Crystals of space group Fmm2 that contain oxygen: lattice parameter b and density

The following table gives calculated lattice parameter b and density for 6 crystals of space group Fmm2 that contain oxygen. The calculations used r2SCAN and were carried out with the unnamed code. The mean atomic mass is not a calculated result. It follows directly from the chemical formula.

```
crystal        b (Å)  density (g/cm³)  mean atomic mass (u)
La3Eu3Ga2O10  11.301            7.486                 65.11
La3Lu3Ga2O10  11.282            8.131                 68.95
Zr2HfSnTe2O6   8.066            5.922                 69.24
Zr2HfSnSe2O6   7.571            6.455                 61.13
Zn2AlAgS2O2    7.562            4.739                 45.22
Zr2HfSnS2O6    7.534            5.981                 53.31
```

In general, a higher mean atomic mass is accompanied by a larger lattice parameter b, with some exceptions. The tendency does not hold for Zr2HfSnTe2O6 and La3Eu3Ga2O10. Although the mean atomic mass of Zr2HfSnTe2O6 is higher (69.24 u compared with 65.11 u), its lattice parameter b, 8.066 Å, is smaller than that of La3Eu3Ga2O10, 11.301 Å. Separating the 3 crystals that contain zirconium from the others gives mean values of the lattice parameter b of 7.724 Å and 10.048 Å, respectively.